### Density of states near the Fermi level and maximum atomic spin moment across point defects in crystals that contain manganese

This entry covers 8 point defects in crystals that contain manganese. Their density of states near the Fermi level and maximum atomic spin moment come from PBE calculations run in CP2K.

```
crystal,crystal structure,defect,DOS within 0.4 eV of the Fermi level (states/eV per atom),max. spin moment of an atom (μB)
MnCrTl2Cl6,P4/mmm,8.33% O,0.2,4.8
NaMnP,P4/nmm,25% S,0.6,2.0
MnPtSb,half-Heusler,"Pb-doped, cell of 24 atoms",0.4,4.4
LuMnCoSi2,I-4m2,"Ti-doped, cell of 25 atoms",0.7,2.7
MnCuAs,Pnma,"Cu-on-As antisite, cell of 24 atoms",0.5,4.1
MnPd,P4/mmm,"Mn-on-Pd antisite, cell of 32 atoms",0.5,4.3
MgMnGe,P4/nmm,"Ge-on-Mn antisite, cell of 24 atoms",0.5,3.0
NaLiMn2S4,Pmm2,12.5% As,0.2,4.0
```

Crystals with a larger maximum atomic spin moment mostly have a lower density of states near the Fermi level. The Mn-on-Pd antisite in MnPd does not fit this tendency. Its maximum atomic spin moment is larger than that of NaLiMn2S4 with 12.5% As (4.3 μB against 4.0 μB), yet its density of states near the Fermi level is higher (0.5 states/eV per atom against 0.2 states/eV per atom).